This section reports calculated maximum atomic spin moment and gap between filled and empty levels for 12 phosphorus-doped crystals that contain oxygen. All values were obtained with PBEsol as implemented in CP2K. The atomic positions and cell parameters were fixed at the result of a preceding relaxation with HSE06.

```
crystal   crystal structure                     defect  max. spin moment of an atom (μB)  gap between filled and empty levels (eV)
Sr3V2O8                R-3m  P-doped, cell of 52 atoms                              0.83                                     0.561
Sr2Hf3O8               C2/m  P-doped, cell of 26 atoms                              0.83                                     0.483
LuVO4              I4_1/amd  P-doped, cell of 36 atoms                              0.78                                     0.328
BaWO4                I4_1/a  P-doped, cell of 24 atoms                              0.76                                     0.271
TiO2               I4_1/amd  P-doped, cell of 30 atoms                              0.75                                     0.577
NbAlO4                 C2/m  P-doped, cell of 48 atoms                              0.75                                     0.706
SrAl4O7                C2/c  P-doped, cell of 24 atoms                              0.75                                     0.463
SrCa4O5                C2/m  P-doped, cell of 30 atoms                              0.74                                     0.000
Sr2SnO4                Cmce  P-doped, cell of 28 atoms                              0.58                                     0.255
LiC2O2                 C2/m  P-doped, cell of 50 atoms                              0.50                                     0.707
Sr2TiO4              I4/mmm  P-doped, cell of 35 atoms                              0.48                                     0.576
TaGaO4                 P2/c  P-doped, cell of 24 atoms                              0.48                                     0.105
```

The maximum atomic spin moment and the gap between filled and empty levels do not appear to be related in any systematic way here. The largest gap between filled and empty levels in the table belongs to P-doped LiC2O2 (0.707 eV), the smallest to P-doped SrCa4O5 (0.000 eV). P-doped BaWO4 and P-doped NbAlO4 differ little in maximum atomic spin moment, with 0.76 μB and 0.75 μB respectively, but considerably in gap between filled and empty levels, with 0.271 eV and 0.706 eV.